Listed below are 6 point defects in crystals that contain platinum. Their maximum atomic spin moment, gap between filled and empty levels and change in volume per atom were calculated in the unnamed code with PBEsol.

```
crystal     crystal structure                      defect  max. spin moment of an atom (μB)  gap between filled and empty levels (eV)  change in volume (%)
CdPtF6                    R-3  Au-doped, cell of 32 atoms                              0.44                                     0.000                 0.043
Ti2GaPt2Sb              I-42d   V-doped, cell of 24 atoms                              1.13                                     0.000                -0.350
Nb2FePtSn2              I-42d  Tl-doped, cell of 24 atoms                              0.36                                     0.000                 0.439
PtSn3SeS7                 R3m  As-doped, cell of 48 atoms                              0.26                                     0.022                 0.346
Cs2PtIBr3                Amm2   S-doped, cell of 28 atoms                              0.31                                     0.125                -0.846
K2PtCl4                P4/mmm  Sb-doped, cell of 28 atoms                              0.27                                     0.641                 1.688
```

Mostly, a crystal with a larger maximum atomic spin moment has a smaller gap between filled and empty levels. S-doped Cs2PtIBr3 and As-doped PtSn3SeS7 go against this. S-doped Cs2PtIBr3 has the larger maximum atomic spin moment (0.31 μB against 0.26 μB) but a larger gap between filled and empty levels (0.125 eV against 0.022 eV).